## Table of formation energy and band gap for crystals that contain tellurium

This table holds calculated values, not measured ones: the formation energy and band gap of 10 crystals that contain tellurium, obtained with r2SCAN in the unnamed plane-wave code.

| crystal | formation energy (eV/atom) | band gap (eV) |
|---|---|---|
| MgCd5Te6 (Pm) | −0.65 | 1.44 |
| TlAgTe2 (I-4m2) | −0.05 | 0.00 |
| SrTe2O6 (Cmcm) | −1.62 | 2.57 |
| HgCdTe2 (P3m1) | −0.38 | 0.19 |
| AlGaTeS2 (Cc) | −0.88 | 2.41 |
| Ca2ZnTe3 (P6_322) | −1.24 | 0.00 |
| Cu2Te (Cmcm) | 0.09 | 0.00 |
| Al6Ag2AsP3Te4 (Fmm2) | −0.53 | 0.92 |
| Ba2MgTeO6 (Fm-3m) | −2.52 | 2.91 |
| Mg5ZnTe6 (P-31m) | −0.86 | 0.31 |

As a tendency, the band gap falls as the formation energy rises in this table. The tendency does not hold for Al6Ag2AsP3Te4 and Ca2ZnTe3. The formation energy of Al6Ag2AsP3Te4 is −0.53 eV/atom and that of Ca2ZnTe3 is −1.24 eV/atom, but the band gap of Al6Ag2AsP3Te4, 0.92 eV, is larger than the 0.00 eV of Ca2ZnTe3.